**Crystals that contain sulfur: effective electron masses**

For 10 crystals that contain sulfur, the table gives effective electron masses. The values come from GLLB-SC calculations that I run in GPAW. For the structures, I rely on relaxations done with rev-vdW-DF2 before the present calculations. The column with the mean atomic mass needs no calculation beyond the formula.

| crystal | structure | electron mass (mₑ) | mean atomic mass (u) |
|---|---|---|---|
| GeS | Pnma | 0.281 | 52 |
| Zr2SeS3 | P3m1 | 0.659 | 60 |
| Ge2SeS | Pmn2_1 | 0.299 | 64 |
| Ge2SeS | Pmc2_1 | 0.265 | 64 |
| Ge8TeSe3S4 | Cm | 0.312 | 67 |
| Ge4Se3S | Cm | 0.256 | 70 |
| Ge4Se3S | Pm | 0.262 | 70 |
| Mo4Se5S3 | Pm | 0.611 | 73 |
| Mo4Te7S | Cm | 0.668 | 109 |
| SnPbSeS | Pm | 0.210 | 109 |

Sorting by effective electron mass does not bring the mean atomic mass into any clear order in this set. Averaged over the crystals that contain germanium, 6 in all, the effective electron mass is 0.279 mₑ. For the rest it is 0.537 mₑ.